Calculations with PBE in CP2K gave the mean nearest-neighbour distance and ionisation energy of 9 films that contain hafnium shown in the table.

```
crystal         crystal structure                    film  mean nearest-neighbour distance (Å)  ionisation energy (eV)
BaHfS3(11-20)                P3m1                   6.7 Å                                2.537                     5.4
Hf3Se2O4(101)                   –  9 Å, Se at the surface                                2.288                     5.9
HfSnO4(001)                  P2/c                  10.6 Å                                2.058                     6.0
HfC(110)              zinc blende                   3.6 Å                                2.056                     3.7
Zr3Hf2O10(100)                  –  9 Å, Hf at the surface                                2.049                     5.2
ZrHfO4(100)                  Cmmm                  13.7 Å                                2.015                     7.4
HfO2(100)                P4_2/nmc                   3.6 Å                                1.973                     6.4
HfTiO4(100)                 I-4m2                   3.9 Å                                1.900                     7.3
HfGeO4(001)                I4_1/a                  10.4 Å                                1.851                     7.5
```

- In most cases, the larger the mean nearest-neighbour distance, the lower the ionisation energy.
- BaHfS3(11-20) and HfC(110) do not follow this tendency. The mean nearest-neighbour distance of BaHfS3(11-20) is larger (2.537 Å vs. 2.056 Å), yet its ionisation energy is higher than that of HfC(110) (5.4 eV vs. 3.7 eV).
- Another case: Hf3Se2O4(101) has a larger mean nearest-neighbour distance than Zr3Hf2O10(100) (2.288 Å vs. 2.049 Å), while the ionisation energy of Hf3Se2O4(101) (5.9 eV) is higher than that of Zr3Hf2O10(100) (5.2 eV).
- Among the crystals listed, mean nearest-neighbour distance is largest for BaHfS3(11-20) and smallest for HfGeO4(001), with 2.537 Å and 1.851 Å respectively.